Results for crystals with the zinc-blende structure: band gaps

Listed below are 18 crystals with the zinc-blende structure together with their band gaps, as calculated with HSE06@PBE using GPAW. The geometries had been optimized with PBE prior to the calculations reported here. The column with the mean atomic mass is derived from the formula and not from any calculation.

```
crystal	band gap (eV)	mean atomic mass (u)
TlI	3.30	165.6
TlBr	3.72	142.1
AgI	2.44	117.4
CdSe	1.25	95.7
NaI	4.68	74.9
CdS	1.90	72.2
ZnSe	2.11	72.2
BSb	1.25	66.3
RuSi	0.36	64.6
AlAs	2.15	51.0
ZnS	3.15	48.7
GeC	2.42	42.3
GaN	2.74	41.9
ZnO	2.33	40.7
BP	1.98	20.9
BeS	4.13	20.5
SiC	2.28	20.0
BN	5.85	12.4
```

No clear trend connects the mean atomic mass with the band gap among these crystals. Along ZnO 2.33 eV, ZnS 3.15 eV, ZnSe 2.11 eV, where only one element changes down its group, the band gap follows no single direction.